### Computed minimum direct gaps for crystals that contain aluminium

For 8 crystals that contain aluminium, the table gives the minimum direct gaps as obtained from SCAN calculations carried out with VASP. Before these calculations, the structures were relaxed with a different method, r2SCAN. No calculation enters the mean atomic mass. It follows from the formula of each crystal.

```json
[
  {"crystal": "AlIn7As8 (P-42m)", "mean atomic mass (u)": 89.4, "minimum direct gap (eV)": 0.17},
  {"crystal": "SrAl2B2O7 (R32)", "mean atomic mass (u)": 22.9, "minimum direct gap (eV)": 5.20},
  {"crystal": "Hf2TaAlO8 (I-4)", "mean atomic mass (u)": 57.7, "minimum direct gap (eV)": 4.12},
  {"crystal": "AlIn7P8 (P-42m)", "mean atomic mass (u)": 67.4, "minimum direct gap (eV)": 1.25},
  {"crystal": "AlIn7N8 (P-42m)", "mean atomic mass (u)": 58.9, "minimum direct gap (eV)": 0.25},
  {"crystal": "AlGaIn2P4 (R3m)", "mean atomic mass (u)": 56.3, "minimum direct gap (eV)": 1.24},
  {"crystal": "Sc2AlGaO6 (P-6m2)", "mean atomic mass (u)": 28.3, "minimum direct gap (eV)": 3.97},
  {"crystal": "AlGaAg2Se4 (I-4)", "mean atomic mass (u)": 78.5, "minimum direct gap (eV)": 1.17}
]
```

Of the crystals listed, SrAl2B2O7 has the largest minimum direct gap, 5.20 eV, and AlIn7As8 the smallest, 0.17 eV. As a rule, though not always, a crystal with a higher mean atomic mass has a smaller minimum direct gap. An exception is found in Hf2TaAlO8 and AlGaIn2P4, where the crystal with the higher mean atomic mass, Hf2TaAlO8 (57.7 u against 56.3 u), has the larger minimum direct gap, 4.12 eV against 1.24 eV. Only one element differs between the members of the series AlIn7N8 0.25 eV, AlIn7P8 1.25 eV, AlIn7As8 0.17 eV, moving down a group, and the minimum direct gap goes up at some steps and down at others.